**Summary of band gap, electron affinity, mean nearest-neighbour distance and ionisation energy for single layers**

The following table summarises band gap, electron affinity, mean nearest-neighbour distance and ionisation energy for 15 single layers. The values were computed in CP2K 2026.2 at the rev-vdW-DF2 level.

| crystal | band gap (eV) | electron affinity (eV) | mean nearest-neighbour distance (Å) | ionisation energy (eV) |
|---|---|---|---|---|
| PbI2 | 2.636 | 3.7 | 3.297 | 6.38 |
| PbTe | 1.158 | 3.2 | 3.038 | 4.33 |
| ZnCdI4 | 2.084 | 4.3 | 2.920 | 6.39 |
| AlCuSb4Te8 | 0.164 | 3.5 | 2.911 | 3.66 |
| Sn2TeSe | 0.554 | 3.7 | 2.887 | 4.21 |
| PbSe | 1.352 | 3.3 | 2.833 | 4.63 |
| PtSnSe4 | 0.840 | 4.9 | 2.583 | 5.70 |
| Pt3Te2Se4 | 1.040 | 4.2 | 2.575 | 5.29 |
| ZrHfS4 | 1.113 | 5.5 | 2.540 | 6.61 |
| HfS2 | 1.327 | 5.3 | 2.536 | 6.64 |
| GaInSe2 | 1.530 | 4.6 | 2.536 | 6.12 |
| GaSe | 1.863 | 4.0 | 2.472 | 5.88 |
| SnO2 | 2.409 | 6.1 | 2.134 | 8.47 |
| WO2 | 1.431 | 5.5 | 2.041 | 6.90 |
| BAs | 0.824 | 4.1 | 1.959 | 4.94 |

The ionisation energy and the electron affinity tend to rise together, with a higher ionisation energy usually accompanied by a larger electron affinity. The tendency does not hold for PbI2 compared with Pt3Te2Se4. With ionisation energy values of 6.38 eV and 5.29 eV, their electron affinities are 3.7 eV and 4.2 eV, so the electron affinity of PbI2 is smaller. Likewise, the tendency is not followed by PbTe and AlCuSb4Te8. A higher ionisation energy is found for PbTe than for AlCuSb4Te8 (4.33 eV and 3.66 eV, respectively), while the electron affinity of PbTe, at 3.2 eV, is smaller than that of AlCuSb4Te8, at 3.5 eV. At the ends of the range of the ionisation energy stand SnO2 (8.47 eV) and AlCuSb4Te8 (3.66 eV). Among the 4 crystals that contain tellurium, the ionisation energy averages 4.37 eV, against 6.24 eV among the others.